All entries in the table come from PBEsol calculations in the unnamed code and give the shear modulus, c-axis phonon-limited resistivity at 300 K and Poisson's ratio of 12 crystals that contain germanium. Calculations of this kind do not show whether all of these crystals can be made. Some of them exist only on paper.

| crystal | shear modulus (GPa) | c-axis phonon-limited resistivity at 300 K (μΩ cm) | Poisson's ratio |
|---|---|---|---|
| Ti4InGeC2 (P-6m2) | 111.1 | 36.2 | 0.21 |
| VRuGe (P-6m2) | 70.3 | 34.4 | 0.36 |
| HfTiGe2 (P4/mmm) | 40.5 | 42.7 | 0.35 |
| Mo2Si3Ge (P4mm) | 177.1 | 13.2 | 0.17 |
| NbNiGe (P6_3mc) | 90.1 | 24.3 | 0.29 |
| NbMoGe4 (P4/mmm) | 132.5 | 53.3 | 0.19 |
| TiWSi2Ge2 (P4mm) | 133.0 | 24.0 | 0.19 |
| TiTaV2Ge2 (P4mm) | 47.8 | 40.0 | 0.38 |
| TiWGe2 (P4mm) | 93.9 | 47.6 | 0.27 |
| AlCo2Ge2 (P-3m1) | 73.3 | 15.2 | 0.30 |
| TiMoGe2 (P4mm) | 91.4 | 47.9 | 0.27 |
| SrCdGe (P-6m2) | 26.8 | 95.6 | 0.24 |

Crystals with a higher shear modulus tend to have a lower Poisson's ratio. Compared with SrCdGe, AlCo2Ge2 has a higher shear modulus (73.3 GPa versus 26.8 GPa) and yet a higher Poisson's ratio (0.30 versus 0.24). Grouping the crystals by whether they contain molybdenum gives a mean Poisson's ratio of 0.21 for the 3 that do and 0.29 for the others. Values of Poisson's ratio range from 0.17 for Mo2Si3Ge to 0.38 for TiTaV2Ge2.